### Crystals that contain copper: calculated density, volume per atom and formation energy

Using the unnamed code at the r2SCAN level, the density, volume per atom and formation energy were computed for 8 crystals that contain copper, and the table below reports them.

```
crystal   structure  density (g/cm³)  volume per atom (Å³)  formation energy (eV/atom)
In4Cu        I4/mmm             7.73                 22.45                        0.06
CuAsS          Pnma             4.90                 19.27                       -0.26
CaCu2S2      I4/mmm             4.60                 16.68                       -1.01
CuGeO2       P4/nmm             4.98                 14.03                       -0.78
Al6Cu5Ir       Pmmm             7.15                 12.99                       -0.36
Ni2CuSn        Pmmm             9.59                 12.97                       -0.05
LiCuO        I4/mmm             4.27                 11.22                       -1.30
Al2Ni5Cu     I4/mmm             7.71                 11.06                       -0.40
```

The highest formation energy in this set belongs to In4Cu (0.06 eV/atom), and the lowest formation energy belongs to LiCuO (-1.30 eV/atom). Comparing the columns shows that a higher formation energy mostly accompanies a higher density, even if the pattern has exceptions. A counterexample appears with Al2Ni5Cu and CuAsS: with 7.71 g/cm³ against 4.90 g/cm³, Al2Ni5Cu has the higher density, and still its formation energy is lower, at -0.40 eV/atom compared with -0.26 eV/atom.